The table lists layer spacing and minimum direct gap for 8 sheets that contain selenium, all calculated with PBE+D3(BJ) in GPAW 26.7.0.

| crystal | form | layer spacing (Å) | minimum direct gap (eV) |
|---|---|---|---|
| Bi3SbTe4Se2 | 2 layers | 9.9031 | 0.51 |
| MoSeS | turned 180°, S over Se | 6.7904 | 0.98 |
| WTeSe | 4 layers | 6.6664 | 1.40 |
| ZrSeS | turned 180°, S over Se | 6.4569 | 1.13 |
| WSeS | turned 180°, Se over W | 6.2463 | 1.20 |
| GeSn3Se8 | 2 layers | 5.9684 | 0.40 |
| SiSeS | turned 180°, Se over Se | 5.9031 | 1.18 |
| AlAuSe2 | 4 layers | 5.4266 | 0.42 |

WTeSe has the largest minimum direct gap, at 1.40 eV. GeSn3Se8 has the smallest, at 0.40 eV. No clear trend links the minimum direct gap to the layer spacing here.